## Calculated elastic constant C11, formation energy and c-axis lattice thermal conductivity at 300 K of crystals of space group P-4m2

The following table gathers 7 crystals of space group P-4m2. For each of them, the elastic constant C11, formation energy and c-axis lattice thermal conductivity at 300 K were obtained by calculation with PET-OMat-S in UPET.

| crystal | C11 (GPa) | formation energy (eV/atom) | c-axis lattice thermal conductivity at 300 K (W/(m K)) |
|---|---|---|---|
| HgCdTe2 | 55.28 | -0.31 | 1 |
| Al2SbP | 119.56 | -0.32 | 28 |
| GaAlAs2 | 122.84 | -0.41 | 32 |
| ZnBeS2 | 146.68 | -0.92 | 18 |
| ScInN2 | 214.26 | -0.81 | 39 |
| GaInN2 | 261.69 | -0.19 | 70 |
| B2PN | 475.32 | -0.32 | 85 |

As a broad tendency, the crystals with the higher elastic constant C11 are also those with the higher c-axis lattice thermal conductivity at 300 K, but the tendency admits exceptions. Compare ZnBeS2 with Al2SbP. The elastic constant C11 is 146.68 GPa for ZnBeS2 and 119.56 GPa for Al2SbP, so that of ZnBeS2 is higher. Even so, the c-axis lattice thermal conductivity at 300 K of ZnBeS2, 18 W/(m K), is lower than that of Al2SbP, 28 W/(m K). Among the 3 crystals that contain nitrogen, the mean elastic constant C11 is 317.09 GPa. The remaining crystals have a mean of 111.09 GPa.